Volume per atom and lattice parameter c computed for crystals with the rutile structure

Below are calculated values of the volume per atom and lattice parameter c for 10 crystals with the rutile structure, obtained with SCAN in VASP 6.6.1.

| crystal | volume per atom (Å³) | c (Å) |
|---|---|---|
| PbBr2 | 37.8 | 4.538 |
| SnSe2 | 27.8 | 3.981 |
| SnS2 | 23.4 | 3.778 |
| MgCl2 | 21.5 | 3.703 |
| MoSe2 | 21.3 | 3.364 |
| Ti2N | 12.3 | 3.019 |
| NbO2 | 12.0 | 2.908 |
| WO2 | 10.9 | 2.659 |
| IrO2 | 10.6 | 3.166 |
| RuO2 | 10.4 | 3.111 |

The volume per atom and the lattice parameter c broadly rise together: a larger volume per atom usually comes with a larger lattice parameter c. A counterexample is Ti2N, whose volume per atom (12.3 Å³) is larger than that of IrO2 (10.6 Å³) but whose lattice parameter c (3.019 Å) is smaller than the value for IrO2 (3.166 Å). At one end of the range sits PbBr2, whose lattice parameter c is 4.538 Å, and at the other end sits WO2, with 2.659 Å. Averaged over the 4 crystals that contain oxygen, the lattice parameter c is 2.961 Å, whereas the remaining crystals average 3.731 Å.